# Volume per atom and density of states near the Fermi level of crystals of three elements

The table below lists the volume per atom and density of states near the Fermi level of 9 crystals of three elements, as calculated with rev-vdW-DF2 in Quantum ESPRESSO. The mean atomic mass in the table is not a result of the calculations but follows directly from the chemical formula.

| crystal | structure | volume per atom (Å³) | DOS within 0.2 eV of the Fermi level (states/eV per atom) | mean atomic mass (u) |
|---|---|---|---|---|
| PdWTe4 | P-3m1 | 26.47 | 0.556 | 133 |
| WAsI | P-6m2 | 21.53 | 0.870 | 129 |
| HgPbS2 | Amm2 | 24.75 | 0.348 | 118 |
| PtReSe4 | P2/m | 20.72 | 0.587 | 116 |
| ZrPdSe4 | P2/m | 22.83 | 0.301 | 86 |
| PtMoS4 | P2/m | 18.58 | 0.556 | 70 |
| Al2PCl | P-6m2 | 29.90 | 0.285 | 30 |
| B3SbN4 | P-6m2 | 11.31 | 0.292 | 26 |
| TiSiC2 | P-6m2 | 11.45 | 0.107 | 25 |

For most pairs of crystals in the table, the one with the higher mean atomic mass also has the higher density of states near the Fermi level. One departure from this pattern concerns PdWTe4 and PtReSe4. The mean atomic mass of PdWTe4 is higher (133 u against 116 u), while its density of states near the Fermi level is lower (0.556 states/eV per atom against 0.587 states/eV per atom). The density of states near the Fermi level ranges from 0.107 states/eV per atom for TiSiC2 to 0.870 states/eV per atom for WAsI.